### Calculated Fermi velocity and lattice parameter a for crystals of the Cu3Au type

The table below lists the Fermi velocity and lattice parameter a of 8 crystals of the Cu3Au type, calculated with HSE06 in the unnamed plane-wave code. The mean atomic mass listed was obtained from the formula of each crystal.

| crystal | mean atomic mass (u) | mean Fermi velocity (×10⁵ m/s) | a (Å) |
|---|---|---|---|
| VRh3 | 89.92 | 6.51 | 3.75 |
| VRu3 | 88.54 | 5.87 | 3.75 |
| Ni3Ge | 62.18 | 1.89 | 3.53 |
| PtRu3 | 124.57 | 7.54 | 3.79 |
| TiAl3 | 32.20 | 5.86 | 3.96 |
| Ti3Sn | 65.58 | 2.60 | 4.15 |
| Al3Pt | 69.01 | 8.03 | 3.91 |
| Ni3Si | 51.04 | 1.93 | 3.46 |

As a rule, where the mean atomic mass was higher, the Fermi velocity was higher too. The trend did not hold for VRh3 compared with Al3Pt. Although VRh3 had the higher mean atomic mass (89.92 u versus 69.01 u), its Fermi velocity (6.51 ×10⁵ m/s) was lower than that of Al3Pt (8.03 ×10⁵ m/s). Another departure from the tendency was recorded for Ni3Ge against TiAl3. Although Ni3Ge had the higher mean atomic mass of the two (62.18 u versus 32.20 u), its Fermi velocity was lower than that of TiAl3 (1.89 ×10⁵ m/s versus 5.86 ×10⁵ m/s). The highest Fermi velocity in the table belonged to Al3Pt, at 8.03 ×10⁵ m/s, and the lowest to Ni3Ge, at 1.89 ×10⁵ m/s.